### Calculated values of volume per atom and density across crystals of space group P6_3/mmc

Using PBEsol as implemented in GPAW 26.7.0, we computed the volume per atom and density of 16 crystals of space group P6_3/mmc. The table below summarizes these values. Unlike the other columns, the mean atomic mass comes from the formula rather than from the calculations.

| crystal | mean atomic mass (u) | volume per atom (Å³) | density (g/cm³) |
|---|---|---|---|
| TiO2 | 26.62 | 24.3 | 1.8 |
| K3P | 37.07 | 33.9 | 1.8 |
| CuS | 47.80 | 16.5 | 4.8 |
| Ba3CaNb2O9 | 52.12 | 15.3 | 5.7 |
| Zr2CS | 56.63 | 15.0 | 6.3 |
| LuGaO3 | 58.54 | 12.1 | 8.0 |
| Rh5B4 | 61.98 | 10.7 | 9.6 |
| Nb2CrCo3 | 69.10 | 12.5 | 9.2 |
| YAlSe3 | 70.56 | 25.1 | 4.7 |
| AlSb | 74.37 | 27.9 | 4.4 |
| HfNbN2 | 74.85 | 10.9 | 11.4 |
| KSnAs | 77.58 | 32.5 | 4.0 |
| SrAgAs | 90.14 | 24.2 | 6.2 |
| CoIrGe | 107.93 | 12.6 | 14.2 |
| TaGe | 126.79 | 21.6 | 9.8 |
| Ir3Mo | 168.15 | 14.2 | 19.7 |

The largest volume per atom in the table belongs to K3P (33.9 Å³), and the smallest belongs to Rh5B4 (10.7 Å³). As a rule, though not without exceptions, a higher density goes along with a smaller volume per atom in this set. The trend does not hold for Ir3Mo and Rh5B4. Although the density of Ir3Mo, 19.7 g/cm³, is higher than that of Rh5B4, 9.6 g/cm³, its volume per atom is larger, at 14.2 Å³ against 10.7 Å³. The atoms of Ir3Mo are heavier on average than those of Rh5B4, at 168.15 u compared with 61.98 u, and this outweighs its larger volume per atom, making Ir3Mo the denser crystal. Averaged over the 3 crystals that contain niobium, the volume per atom is 12.9 Å³, compared with 20.8 Å³ for the remaining ones.